Below are the electron affinity and minimum direct gap for 6 films that contain hydrogen. All values come from LDA calculations that I ran in Quantum ESPRESSO. All structures used here had already been relaxed with PBEsol.

\begin{tabular}{lrrrr}
\hline
crystal & crystal structure & film & electron affinity (eV) & minimum direct gap (eV) \\
\hline
Rb2CaH4(001) & I4/mmm & 21.9 Å & 1.383 & 2.83 \\
NaHO(010) & P2\_1/m & 10.1 Å & 1.747 & 2.69 \\
NaAgH2F4(010) & C2/m & 8.8 Å & 3.574 & 2.51 \\
Ca2HN(10-10) & P-3m1 & 6.0 Å & 1.902 & 1.97 \\
Ge4H(111) & – & 13 Å, H-capped, H at the surface & 4.310 & 0.24 \\
SiGe3H(010) & – & 13 Å, H-capped, H at the surface & 4.187 & 0.24 \\
\hline
\end{tabular}

No crystal in the table exceeds Ge4H(111) in electron affinity (4.310 eV), and none falls below Rb2CaH4(001) (1.383 eV). The data show an inverse link between electron affinity and minimum direct gap, although some crystals may not follow it. I find that NaAgH2F4(010) and Ca2HN(10-10) break the tendency. NaAgH2F4(010) has the larger electron affinity (3.574 eV to 1.902 eV), while its minimum direct gap, 2.51 eV, is larger than that of Ca2HN(10-10), 1.97 eV.